For 21 crystals that contain silicon, the table gives elastic constant C11, formation energy, shear modulus and maximum zone-centre phonon frequency without LO shift. The values come from MACE-MPA-0 calculations run in MACE.

```
crystal,structure,C11 (GPa),formation energy (eV/atom),shear modulus (GPa),"max. phonon at Γ, no LO shift (cm⁻¹)"
SrHfSi3O9,P-6c2,163.03,-3.2292,52.21,1057.7
SnSiO4,F-43m,117.04,-2.1258,25.42,1032.2
LuNbSi2O8,I-4m2,356.20,-3.0554,88.51,999.9
ZnSiO3,R32,314.84,-2.1648,77.69,784.3
HgSiBiN,P3m1,67.28,0.4424,12.50,726.6
Si9C,R3m,149.52,0.1784,45.03,627.0
Mn6SiGeC2,P4/mmm,233.41,-0.1669,64.33,625.6
Ta2Nb2SiC3,R3m,412.45,-0.5284,95.20,612.3
HfCoPdSi2,I-4m2,239.44,-0.7094,70.69,492.2
Cr3FeSi4,R3,323.33,-0.3530,106.24,428.6
Ta3Ir3SiGe2,P-6,320.02,-0.4787,71.02,421.5
Ti4Co7Si6,Im-3m,311.67,-0.7332,115.03,414.8
NbCo6Si3Ge3,P6mm,293.79,-0.3379,84.22,385.3
TiNiSi4,R-3m,167.47,-0.3362,64.16,367.3
Co2Ni2RuSi10,R3m,232.13,-0.4113,44.24,355.1
CoPdPt2Si8,R-3m,164.24,-0.3612,22.49,353.5
Pd6SiGe2,P-62m,231.64,-0.6136,50.41,336.8
Ni2Ru5Si2Ge2,P3m1,325.81,-0.2349,33.58,319.9
CoWSi2Ge2,P4/mmm,274.81,-0.0249,90.39,301.7
Nb6SiAs,Pm-3,343.67,-0.3809,90.25,264.1
La2CuSi,P4/mmm,45.89,-0.3404,7.30,197.9
```

- At the top of the range in elastic constant C11 stands Ta2Nb2SiC3 with 412.45 GPa. At the bottom stands La2CuSi with 45.89 GPa.
- On the whole, shear modulus follows elastic constant C11: where the elastic constant C11 is higher, the shear modulus tends to be higher.
- The trend does not hold for Ni2Ru5Si2Ge2 and HfCoPdSi2. Although the elastic constant C11 of Ni2Ru5Si2Ge2 is higher (325.81 GPa versus 239.44 GPa), its shear modulus is lower (33.58 GPa versus 70.69 GPa).
- Similar elastic constants C11 (323.33 GPa for Cr3FeSi4, 325.81 GPa for Ni2Ru5Si2Ge2) do not bring similar shear moduli here: 106.24 GPa against 33.58 GPa.